**Calculated band gaps across crystals of space group Imma**

We compute the band gaps of 8 crystals of space group Imma with AM05, using VASP 6.6.1, and collect the results in the table. The crystal structures stem from an earlier PBE relaxation. We derive the mean atomic mass from the formula, not from the calculations.

| crystal | band gap (eV) | mean atomic mass (u) |
|---|---|---|
| MgSnO2 | 1.805 | 44 |
| PdPbO2 | 0.000 | 86 |
| Sn | 0.000 | 119 |
| HfSnS4 | 0.293 | 71 |
| SrZrO3 | 3.514 | 45 |
| SrHfO3 | 3.915 | 63 |
| GeSnO2 | 0.845 | 56 |
| SrSnO3 | 1.597 | 51 |

A larger band gap tends to go with a lower mean atomic mass in this set. An exception is SrHfO3, whose band gap of 3.915 eV is larger than that of MgSnO2 (1.805 eV), while its mean atomic mass, 63 u, is higher than that of MgSnO2, 44 u. For the 3 crystals that contain strontium, the mean band gap is 3.009 eV, while the remaining crystals average 0.589 eV.

The band gaps from AM05 typically underestimate the measured ones.